**Results for crystals of three elements: effective electron mass, density, band gap and volume per atom**

For 6 crystals of three elements, the effective electron mass, density, band gap and volume per atom were calculated with WC using SIESTA. The results are collected in the following table.

| crystal | structure | electron mass (mₑ) | density (g/cm³) | band gap (eV) | volume per atom (Å³) |
|---|---|---|---|---|---|
| Rb2K3Cl5 | C2/m | 0.38 | 2.886 | 5.2 | 26.8 |
| Zr3HfO8 | C222 | 0.60 | 5.660 | 3.9 | 14.2 |
| Sc4In3N7 | R3m | 0.48 | 6.199 | 0.8 | 11.9 |
| Zn2Cd3Te5 | R3m | 0.07 | 5.728 | 0.7 | 32.1 |
| ZrGe2N4 | R3m | 0.13 | 5.979 | 0.7 | 11.6 |
| Hg3PbTe4 | P-43m | 0.19 | 7.477 | 0.3 | 36.6 |

There is a general tendency for the band gap to be smaller in crystals with a higher density. The tendency does not hold for Sc4In3N7 and Zn2Cd3Te5: with 6.199 g/cm³ the density of Sc4In3N7 is higher than the 5.728 g/cm³ of Zn2Cd3Te5, while the band gap of Sc4In3N7, 0.8 eV, is larger than that of Zn2Cd3Te5, 0.7 eV. The band gap ranges from 0.3 eV for Hg3PbTe4 to 5.2 eV for Rb2K3Cl5. Band gaps calculated with WC are usually smaller than measured ones.